This table gives calculated values of net spin moment per atom, mean nearest-neighbour distance and work function for 6 films with (111) faces. The calculations were done with LDA in VASP.

```json
[
  {"crystal": "Fe(111)", "crystal structure": "bcc", "film": "12.7 Å", "net moment per atom (μB)": 1.93, "mean nearest-neighbour distance (Å)": 2.3074, "work function (eV)": 4.56},
  {"crystal": "Fe2Au3(111)", "crystal structure": "–", "film": "12 Å, Fe at the surface", "net moment per atom (μB)": 1.17, "mean nearest-neighbour distance (Å)": 2.6653, "work function (eV)": 4.85},
  {"crystal": "FeNi3(111)", "crystal structure": "Cu3Au type", "film": "6.0 Å", "net moment per atom (μB)": 1.16, "mean nearest-neighbour distance (Å)": 2.4107, "work function (eV)": 5.44},
  {"crystal": "Ni(111)", "crystal structure": "–", "film": "14 Å, Ni at the surface", "net moment per atom (μB)": 0.58, "mean nearest-neighbour distance (Å)": 2.4106, "work function (eV)": 5.50},
  {"crystal": "Ni5Ru2(111)", "crystal structure": "–", "film": "14 Å, Ru at the surface", "net moment per atom (μB)": 0.27, "mean nearest-neighbour distance (Å)": 2.4224, "work function (eV)": 5.58},
  {"crystal": "Ni5Pd2(111)", "crystal structure": "–", "film": "14 Å, Pd at the surface", "net moment per atom (μB)": 0.48, "mean nearest-neighbour distance (Å)": 2.4151, "work function (eV)": 5.59}
]
```

- Of the crystals in the table, Ni5Pd2(111) has the largest work function, at 5.59 eV, and Fe(111) has the smallest, at 4.56 eV.
- There is a tendency here: the larger the work function, the smaller the net spin moment per atom. It does not hold for every pair.
- Compare Ni5Pd2(111) with Ni5Ru2(111). Although Ni5Pd2(111) has the larger work function of the two (5.59 eV and 5.58 eV), its net spin moment per atom of 0.48 μB is larger than the 0.27 μB of Ni5Ru2(111).
- The 3 crystals that contain iron have a mean work function of 4.95 eV, while the rest have a mean of 5.56 eV.